Computed density and mean nearest-neighbour distance for crystals of space group Cmmm

In a series of LAMMPS calculations with EAM, the density and mean nearest-neighbour distance were determined for 13 crystals of space group Cmmm, and the table summarizes the outcome.

| crystal | density (g/cm³) | mean nearest-neighbour distance (Å) |
|---|---|---|
| MgAl2 | 2.4 | 2.92 |
| ZrW | 12.3 | 2.88 |
| Ti2AlCu | 4.8 | 2.81 |
| TaWMo | 15.5 | 2.75 |
| W2Mo | 16.2 | 2.74 |
| TiW5 | 16.6 | 2.73 |
| Pd2Pt | 15.4 | 2.73 |
| Fe2PdPt | 13.2 | 2.62 |
| Fe7NiPt8 | 16.3 | 2.61 |
| Co2NiPt3 | 16.5 | 2.61 |
| Fe14CoNi | 8.0 | 2.47 |
| Fe4Co3Pd | 8.9 | 2.47 |
| Fe5Ni | 8.1 | 2.44 |

No evident connection between the density and the mean nearest-neighbour distance can be read from the table. At the upper end of the density values stands TiW5 with 16.6 g/cm³, and at the lower end stands MgAl2 with 2.4 g/cm³. The mean density amounts to 15.3 g/cm³ among the 4 crystals that contain platinum and to 10.3 g/cm³ among the remaining ones.